Crystals of space group P6_3mc: elastic constant C11, Poisson's ratio and estimated Vickers hardness

We ran GFN1-xTB calculations in tblite 0.8.0 on 6 crystals of space group P6_3mc, and what you see in the table are the resulting elastic constant C11, Poisson's ratio and estimated Vickers hardness.

```
crystal	C11 (GPa)	Poisson's ratio	estimated Vickers hardness (GPa)
Ga4SbAs3	96	0.2929	4.11
Ga2InAs3	93	0.3180	3.73
Ga2InP3	120	0.2914	5.29
Al3As2P	114	0.3024	4.68
SiSn	88	0.3564	3.05
B4P3N	431	0.1758	24.73
```

Every crystal keeps its position whether you sort by elastic constant C11 or by estimated Vickers hardness. Take the 3 crystals that contain phosphorus. Their mean elastic constant C11 is 222 GPa. For the remaining crystals it's 92 GPa.